### Table of electronic permittivity and band gap for crystals of space group Pmn2_1

Below are 11 crystals of space group Pmn2_1 with their electronic permittivity and band gap. All values were calculated with PBEsol using VASP.

| crystal | electronic relative permittivity | band gap (eV) |
|---|---|---|
| AgAsF4 | 3.73 | 2.1 |
| SiCN2 | 5.69 | 1.4 |
| Li3TaO4 | 3.20 | 5.2 |
| RuSO | 13.21 | 1.3 |
| ScHO2 | 4.22 | 4.4 |
| ScAlN2 | 6.31 | 1.2 |
| CdSeO4 | 3.67 | 2.0 |
| Mg2TeS | 5.14 | 1.7 |
| Al2SeS | 6.59 | 1.7 |
| AlBN2 | 4.84 | 4.0 |
| TiSiO4 | 5.60 | 1.6 |

Of all entries, RuSO has the highest electronic permittivity, at 13.21, and Li3TaO4 the lowest, at 3.20. Crystals with a larger band gap mostly have a lower electronic permittivity.

ScHO2 goes against this: its band gap is larger than that of CdSeO4 (4.4 eV against 2.0 eV), yet its electronic permittivity is higher (4.22 against 3.67). Mean electronic permittivity: 8.31 for the 3 crystals that contain sulfur, 4.66 for the rest.